# Table of calculated band gap and density: crystals that contain sulfur

Using the unnamed code with r2SCAN, we calculated the band gap and density of 8 crystals that contain sulfur. The table summarizes the values.

```
crystal       structure  band gap (eV)  density (g/cm³)
Sn2Pb2TeSe2S     P4/mmm           0.00              6.9
SiSeS            P4/mbm           0.00              3.9
Ni3Sn2S2           R-3m           0.00              7.0
BaPdS3         P6_3/mmc           0.32              4.8
AlGa2Ag3S6         P31m           1.47              5.0
Zn2SeS               P2           1.67              5.2
Ga2S3            I4_1md           3.10              3.2
Li4SO            P4/mmm           3.28              1.8
```

The band gap and the density mostly move in opposite directions. A crystal with a larger band gap usually has a lower density. Comparing Zn2SeS with SiSeS shows an exception. The band gap of Zn2SeS is larger (1.67 eV against 0.00 eV), while its density is higher (5.2 g/cm³ against 3.9 g/cm³).